This table covers 17 films with (100) faces. The work function and density of states near the Fermi level shown for each were computed with LDA, and the runs were done in VASP 6.6.1. Before these calculations, all structures had been relaxed with PBEsol.

| crystal | crystal structure | film | work function (eV) | DOS within 0.2 eV of the Fermi level (states/eV per atom) |
|---|---|---|---|---|
| Zr2N(100) | rutile | 13.4 Å | 3.49 | 0.830 |
| BaNiAgP2(100) | I-4m2 | 6.2 Å | 3.53 | 0.597 |
| LiMgPb2(100) | – | 11 Å, Li at the surface | 3.84 | 0.534 |
| NbWSi4(100) | C2/m | 8.0 Å | 4.43 | 0.580 |
| ZrCuSi2(100) | P4/nmm | 5.5 Å | 4.46 | 0.551 |
| TaAl3(100) | I4/mmm | 15.3 Å | 4.52 | 0.334 |
| WMoSi4(100) | C2/m | 3.9 Å | 4.60 | 1.147 |
| GaSb(100) | I-4m2 | 10.9 Å | 4.61 | 0.435 |
| Al2CuAu(100) | P2_1/m | 18.6 Å | 4.69 | 0.252 |
| NiGe(100) | Pnma | 13.3 Å | 4.88 | 0.462 |
| PdPtSiGe(100) | Pmn2_1 | 7.1 Å | 4.95 | 0.399 |
| WSiGe(100) | Ibam | 4.0 Å | 4.99 | 0.712 |
| NiSi(100) | Pnma | 10.2 Å | 5.05 | 0.433 |
| CoNiSi2(100) | P2_1 | 8.8 Å | 5.20 | 0.560 |
| PtSi(100) | Pnma | 11.2 Å | 5.22 | 0.284 |
| IrO2(100) | rutile | 4.5 Å | 6.34 | 0.922 |
| RhO2(100) | rutile | 11.2 Å | 6.72 | 0.831 |

Sorting the crystals by density of states near the Fermi level does not put them in any recognizable order of work function. A similar density of states near the Fermi level does not mean a similar work function. For Zr2N(100) and RhO2(100) the density of states near the Fermi level is 0.830 states/eV per atom and 0.831 states/eV per atom, but the work function is 3.49 eV and 6.72 eV.